The table lists the mean nearest-neighbour distance and surface energy of 15 films that contain carbon, all calculated with MACE-MPA-0 in MACE 0.3.16.

```
crystal        crystal structure    film  mean nearest-neighbour distance (Å)  surface energy (J/m²)
TiC(110)               rock salt   9.1 Å                                2.081                  3.436
CaPbB4C4(100)               I422   5.4 Å                                1.710                  2.155
MoSiC2(11-20)             P6_3mc   6.2 Å                                1.877                  2.097
Hf2TaC3(001)              I4/mmm  13.7 Å                                2.249                  2.070
Ti4CN(100)                 I-4m2   6.2 Å                                2.028                  2.043
LuNi2B2C(100)             I4/mmm   3.4 Å                                1.833                  2.021
Mo3P2C(10-10)                R32   4.7 Å                                2.203                  1.943
SiC(11-20)                  R-3m   7.7 Å                                1.686                  1.861
TaNb2CN2(110)               I4mm   6.6 Å                                2.141                  1.389
Al2CO(11-20)               P-6m2   6.9 Å                                1.932                  1.283
Si5C(100)                   Imm2   5.3 Å                                2.019                  1.104
LaCO(010)                   C2/m   7.9 Å                                1.954                  0.878
Si3C(11-20)                  R3m  10.0 Å                                2.004                  0.877
SnCO4(100)                   I-4   4.8 Å                                1.516                  0.459
Ge3C(11-20)                P-6m2   9.0 Å                                2.109                  0.179
```

The mean nearest-neighbour distance ranges from 1.516 Å for SnCO4(100) to 2.249 Å for Hf2TaC3(001). Across the table, the surface energy and the mean nearest-neighbour distance appear unrelated.